Listed here are 8 crystals of the CsCl type with their lattice parameter a, Fermi velocity and density of states near the Fermi level. These are calculated values, obtained with PBE in GPAW, not measurements. The mean atomic mass listed here follows from the formula alone and is not an output of the calculations.

| crystal | a (Å) | mean atomic mass (u) | mean Fermi velocity (×10⁵ m/s) | DOS within 0.2 eV of the Fermi level (states/eV per atom) |
|---|---|---|---|---|
| LiCu | 2.9659 | 35.24 | 9.186 | 0.3 |
| NaS | 3.4014 | 27.52 | 4.787 | 0.9 |
| LuY | 3.9662 | 131.94 | 2.612 | 2.1 |
| BaCu | 3.9725 | 100.44 | 5.103 | 1.0 |
| BSb | 3.1941 | 66.28 | 13.588 | 0.5 |
| HfPt | 3.3353 | 186.79 | 6.260 | 0.8 |
| CoCu | 2.8428 | 61.24 | 3.017 | 0.9 |
| ZnPd | 3.0669 | 85.90 | 6.552 | 0.4 |

Among these crystals the lattice parameter a is largest for BaCu and smallest for CoCu, with values of 3.9725 Å and 2.8428 Å. As a rule, crystals with a higher density of states near the Fermi level also have a larger lattice parameter a, though the tendency is not strict. Compare CoCu with BSb: the density of states near the Fermi level of CoCu is higher (0.9 states/eV per atom against 0.5 states/eV per atom), while its lattice parameter a is smaller (2.8428 Å against 3.1941 Å). This runs against the tendency.